Tabulated band gap and formation energy of crystals that contain calcium

For 11 crystals that contain calcium, the band gap and formation energy were calculated with PBEsol in Quantum ESPRESSO. The values are collected in the following table. The mean atomic mass requires no calculation, since it is determined by the formula alone.

```
crystal               band gap (eV)  formation energy (eV/atom)  mean atomic mass (u)
CaYScTe2Se2 (P2/m)            0.463                      -1.619                 83.87
Ba5NaCaLiN2 (Amm2)            0.000                      -0.351                 78.47
CaIn2Si2 (P4mm)               0.000                       0.053                 65.18
Ca2NbPbO6 (P4/mmm)            0.000                      -2.195                 47.63
Ca2Zr2Ni3O8 (I4/mmm)          0.000                      -2.016                 37.78
Ca2ScNbO6 (P4/mmm)            1.417                      -3.064                 31.40
CaAl2 (cubic Laves)           0.000                      -0.348                 31.35
CaMg2 (P6_3/mmc)              0.000                      -0.120                 29.56
Ca2TiFeO6 (P4/mmm)            0.000                      -2.641                 27.99
CaTi3O6 (P4/mmm)              0.000                      -2.746                 27.97
CaAl2C2 (P-3m1)               0.750                      -0.264                 23.61
```

Here the formation energy varies without clear regard to the band gap. Measured band gaps are usually larger than those calculated with PBEsol.